Elastic constant C11, minimum optical phonon frequency and elastic constant C12 of crystals with the Heusler structure

The table below lists the elastic constant C11, minimum optical phonon frequency and elastic constant C12 of 13 crystals with the Heusler structure, all calculated with PBE in GPAW 26.7.0.

<table>
<tr><th>crystal</th><th>C11 (GPa)</th><th>min. optical phonon at Γ (cm⁻¹)</th><th>C12 (GPa)</th></tr>
<tr><td>RbKAu2</td><td>23.1</td><td>30.3</td><td>8.20</td></tr>
<tr><td>Li2AlTl</td><td>39.9</td><td>124.4</td><td>31.01</td></tr>
<tr><td>LiGa2Pt</td><td>120.0</td><td>125.1</td><td>95.51</td></tr>
<tr><td>Li2AlAg</td><td>48.0</td><td>127.4</td><td>42.20</td></tr>
<tr><td>LiGa2Pd</td><td>96.5</td><td>132.1</td><td>79.00</td></tr>
<tr><td>AlNi2Mo</td><td>209.4</td><td>138.9</td><td>192.90</td></tr>
<tr><td>Li2LaAl</td><td>71.5</td><td>154.4</td><td>25.10</td></tr>
<tr><td>LiGa2Ni</td><td>118.2</td><td>158.8</td><td>76.65</td></tr>
<tr><td>TiNbRu2</td><td>292.6</td><td>169.4</td><td>191.26</td></tr>
<tr><td>TiAlRu2</td><td>330.2</td><td>183.4</td><td>150.07</td></tr>
<tr><td>V2RuW</td><td>440.0</td><td>196.6</td><td>153.77</td></tr>
<tr><td>Al2CoNi</td><td>210.9</td><td>198.4</td><td>139.20</td></tr>
<tr><td>VAlFe2</td><td>402.9</td><td>230.7</td><td>126.91</td></tr>
</table>

On the whole, a higher minimum optical phonon frequency goes along with a higher elastic constant C11 in this set. The trend breaks for Li2LaAl relative to LiGa2Pt, where a higher minimum optical phonon frequency (154.4 cm⁻¹ rather than 125.1 cm⁻¹) comes with an elastic constant C11 that is lower, namely 71.5 GPa rather than 120.0 GPa. V2RuW and Al2CoNi are close in minimum optical phonon frequency (196.6 cm⁻¹ compared with 198.4 cm⁻¹) while their elastic constant C11 values, 440.0 GPa and 210.9 GPa, are well apart.